This table covers 15 sheets that contain tellurium and gives energy above the bulk and work function for each. The values come from rVV10 calculations run in the unnamed code.

| crystal | form | energy above the bulk (J/m²) | work function (eV) |
|---|---|---|---|
| Hf2Te3S | 2 layers | 0.34 | 4.91 |
| HfSnTe2Se2 | single layer | 0.35 | 5.63 |
| Hf3TiTe8 | single layer | 0.38 | 4.95 |
| TiVP2Te6 | single layer | 0.40 | 4.55 |
| Zr3TiTe8 | 3 layers | 0.40 | 5.05 |
| Si2Te | 2 layers | 0.43 | 4.11 |
| Zr2Te3Se | 2 layers | 0.43 | 5.09 |
| MnFeP2Te6 | single layer | 0.44 | 4.67 |
| Zr2TiTe6 | single layer | 0.45 | 5.00 |
| Ge2Te3 | 4 layers | 0.46 | 5.21 |
| Ti2Te2C | 2 layers | 0.47 | 4.67 |
| NbWTe4 | 2 layers | 0.49 | 5.10 |
| SiSnTe | 2 layers | 0.54 | 5.07 |
| VNi3Te8 | 2 layers | 0.60 | 4.79 |
| CrTe2 | 4 layers | 0.63 | 5.31 |

Across these rows, energy above the bulk and work function vary without a clear pattern. CrTe2 has the highest energy above the bulk in the table, 0.63 J/m². Hf2Te3S has the lowest energy above the bulk, 0.34 J/m².